Calculated formation energy and mean nearest-neighbour distance of crystals that contain magnesium

Below are 13 crystals that contain magnesium with their formation energy and mean nearest-neighbour distance, as calculated using MACE with MACE-MPA-0.

```
crystal,formation energy (eV/atom),mean nearest-neighbour distance (Å)
Mg14CdSb (P-6m2),-0.045,3.1519
Mg2Zn (R32),-0.003,2.9904
MgSe (NiAs type),-1.239,2.7620
Mg3As2 (P-3m1),-0.592,2.6974
MgZnNiAu (P4/mmm),-0.280,2.6469
MgZnAsBr (R3m),-0.549,2.5158
MgZn3Se4 (Pm),-0.849,2.4999
MgSc4ZnS8 (F-43m),-1.693,2.4684
MgCd3O4 (Pm-3m),-1.490,2.3423
MgZnO2 (Amm2),-2.138,2.1341
MgZnCd2O4 (Pm),-1.641,2.0482
MgZn2HgO4 (Pm),-1.526,2.0318
BaSrCaMgGe2O8 (P3m1),-2.598,1.9363
```

The largest mean nearest-neighbour distance in the table belongs to Mg14CdSb (3.1519 Å), the smallest to BaSrCaMgGe2O8 (1.9363 Å). As a general tendency, a larger mean nearest-neighbour distance goes with a higher formation energy in this table. One exception: MgSe has the larger mean nearest-neighbour distance (2.7620 Å against 2.5158 Å for MgZnAsBr), yet its formation energy (−1.239 eV/atom) is lower than that of MgZnAsBr (−0.549 eV/atom). MgSc4ZnS8 and MgZn2HgO4 form a further exception. MgSc4ZnS8 has the larger mean nearest-neighbour distance (2.4684 Å against 2.0318 Å), yet its formation energy (−1.693 eV/atom) is lower than that of MgZn2HgO4 (−1.526 eV/atom). MgZnAsBr and MgSc4ZnS8 have nearly the same mean nearest-neighbour distance (2.5158 Å and 2.4684 Å) but clearly different formation energies (−0.549 eV/atom and −1.693 eV/atom).